Crystals that contain cadmium: density of states near the Fermi level, volume per atom and density from calculation

Using PBE as implemented in Quantum ESPRESSO, we computed the density of states near the Fermi level, volume per atom and density of 11 crystals that contain cadmium, and the table shows them side by side. No calculation is behind the mean atomic mass. The formula of each crystal determines it.

```
crystal     structure  DOS within 0.2 eV of the Fermi level (states/eV per atom)  mean atomic mass (u)  volume per atom (Å³)  density (g/cm³)
ZnCdO2          P-6m2                                                       0.02                    52                  14.1            6.179
Ti4AlCdC2       P-6m2                                                       0.53                    44                  14.6            5.062
Hf4AlCdC2       P-6m2                                                       0.45                   110                  17.3           10.552
CdAu4            R-3m                                                       0.30                   180                  18.4           16.226
CdAu3      Cu3Au type                                                       0.32                   176                  18.5           15.763
ZnCd3N          Pm-3m                                                       0.47                    83                  19.8            6.978
AlCd3          P4/mmm                                                       0.38                    91                  21.4            7.051
ScCd        CsCl type                                                       1.07                    79                  22.1            5.910
InCd3            R-3m                                                       0.38                   113                  23.8            7.880
Cd2BiTe6N        P31m                                                       0.48                   121                  28.6            7.039
SrCd        CsCl type                                                       0.74                   100                  33.3            4.990
```

ZnCdO2 has the lowest density of states near the Fermi level in the set, 0.02 states/eV per atom, while that of ScCd is the highest, at 1.07 states/eV per atom. In most rows, density and density of states near the Fermi level pull in opposite directions: a higher density usually comes with a lower density of states near the Fermi level. One pair that goes against it is Hf4AlCdC2 and ZnCdO2. Although Hf4AlCdC2 has the higher density, 10.552 g/cm³ compared with 6.179 g/cm³, its density of states near the Fermi level of 0.45 states/eV per atom is higher than the 0.02 states/eV per atom of ZnCdO2.